We calculated maximum atomic spin moment and density of states near the Fermi level for 7 crystals of three elements with r2SCAN, using GPAW 26.7.0, and put the results in the table below. Before any of this, the crystal structures were relaxed using rev-vdW-DF2. The mean atomic mass is fixed by the formula alone and isn't an output of the calculations.

| crystal | mean atomic mass (u) | max. spin moment of an atom (μB) | DOS within 0.2 eV of the Fermi level (states/eV per atom) |
|---|---|---|---|
| VWS4 | 60.50 | 0.95 | 0.2 |
| MoSbF | 78.90 | 1.78 | 0.8 |
| MoBiF | 107.98 | 1.85 | 0.8 |
| NbFeSe4 | 77.44 | 2.42 | 0.5 |
| CrWTe4 | 124.37 | 2.63 | 0.4 |
| CrMoTe4 | 109.72 | 2.64 | 0.4 |
| TaCrTe4 | 123.89 | 2.68 | 0.7 |

Of all the crystals listed, TaCrTe4 comes out with the largest maximum atomic spin moment, 2.68 μB, while VWS4 has the smallest, 0.95 μB. Roughly speaking, crystals with a higher mean atomic mass tend to have a larger maximum atomic spin moment too. It doesn't hold for MoSbF compared with NbFeSe4. Its mean atomic mass is higher (78.90 u against 77.44 u), yet its maximum atomic spin moment, at 1.78 μB, is smaller than that of NbFeSe4, at 2.42 μB.